Table of density of states near the Fermi level, distance to the site's neighbours and change in volume per atom for point defects in crystals that contain nitrogen

Below are 7 point defects in crystals that contain nitrogen. The density of states near the Fermi level, distance to the site's neighbours and change in volume per atom in the table come from r2SCAN calculations run in VASP 6.6.1.

```
crystal,crystal structure,defect,DOS within 0.4 eV of the Fermi level (states/eV per atom),mean distance to neighbours (Å),change in volume (%)
HfTiCN,P4mm,"P-doped, cell of 32 atoms",0.2,2.374,3.03
Zr3Hf2TaN6,P3m1,25% Nb,0.3,2.233,-0.65
HfTi2CN2,Imm2,"Pb-doped, cell of 30 atoms",0.3,2.365,4.07
MoN,P6_3/mmc,6.25% Zn,0.4,2.255,0.11
Ti4CN3,R-3m,8.33% O,0.4,2.200,0.27
TiMo3CN3,P3m1,25% F,0.5,2.448,4.47
Nb4Al2CN,P-3m1,25% Sb,0.5,2.792,10.29
```

There is a tendency for the distance to the site's neighbours to be larger where the change in volume per atom is larger. Pb-doped HfTi2CN2 has a larger change in volume per atom than P-doped HfTiCN (4.07 % vs. 3.03 %), yet the distance to the site's neighbours of Pb-doped HfTi2CN2 is smaller: 2.365 Å vs. 2.374 Å. Zr3Hf2TaN6 with 25% Nb sits at the low end with a change in volume per atom of -0.65 %, and Nb4Al2CN with 25% Sb at the high end with 10.29 %.